Point defects in crystals that contain chlorine: gap between filled and empty levels and maximum atomic spin moment

We calculated the gap between filled and empty levels and maximum atomic spin moment of 15 point defects in crystals that contain chlorine. The method was HSE06, and the program was VASP 6.6.1. Structural relaxation was done separately, using PBEsol.

| crystal | crystal structure | defect | gap between filled and empty levels (eV) | max. spin moment of an atom (μB) |
|---|---|---|---|---|
| Li5AgCl6 | P-3m1 | Se-doped, cell of 48 atoms | 0.00 | 0.50 |
| Cs2BrCl | P4/mmm | 25% S, +1.2% biaxial strain in the (001) plane | 0.00 | 0.53 |
| RbNiCl3 | P6_3/mmc | Ni vacancy, cell of 29 atoms | 0.26 | 1.59 |
| MnNiCl4 | – | 25% In, sheet | 0.47 | 4.55 |
| Ca2AsCl | P3m1 | Cu-doped, +1.5% biaxial strain in the (0001) plane, cell of 36 atoms | 0.54 | 0.19 |
| Sr2SbCl | P3m1 | Sb vacancy, cell of 35 atoms | 0.68 | 0.02 |
| Cs2ReCl6 | Fm-3m | Se-doped, cell of 36 atoms | 1.07 | 2.60 |
| ScTeCl | – | 8.33% Si, sheet | 1.50 | 0.24 |
| Cr2Cl3F3 | – | 25% Co, sheet | 1.50 | 3.11 |
| LiCl | Immm | Se-doped, +1.5% biaxial strain in the (110) plane, cell of 54 atoms | 1.54 | 0.50 |
| Cr3AlCl4O4 | – | O vacancy (next to 4 Cr), sheet, cell of 23 atoms | 1.70 | 2.95 |
| La2Br3Cl3 | Pm | 8.33% Se | 1.73 | 0.51 |
| Cs4ZnCl6 | Im-3m | S-doped, cell of 33 atoms | 1.85 | 0.52 |
| Li4H8Br3ClO4 | Pm | 12.5% Ni | 2.88 | 0.93 |
| Cs2MnCl4 | I4/mmm | Fe-doped, cell of 28 atoms | 3.76 | 4.51 |

Of all crystals listed, MnNiCl4 with 25% In has the largest maximum atomic spin moment (4.55 μB). The Sb vacancy in Sr2SbCl has the smallest maximum atomic spin moment (0.02 μB). Within this set, the gap between filled and empty levels does not follow the maximum atomic spin moment in any evident way. In maximum atomic spin moment, MnNiCl4 with 25% In and Fe-doped Cs2MnCl4 are almost the same, with 4.55 μB and 4.51 μB. In gap between filled and empty levels, they differ markedly, with 0.47 eV and 3.76 eV.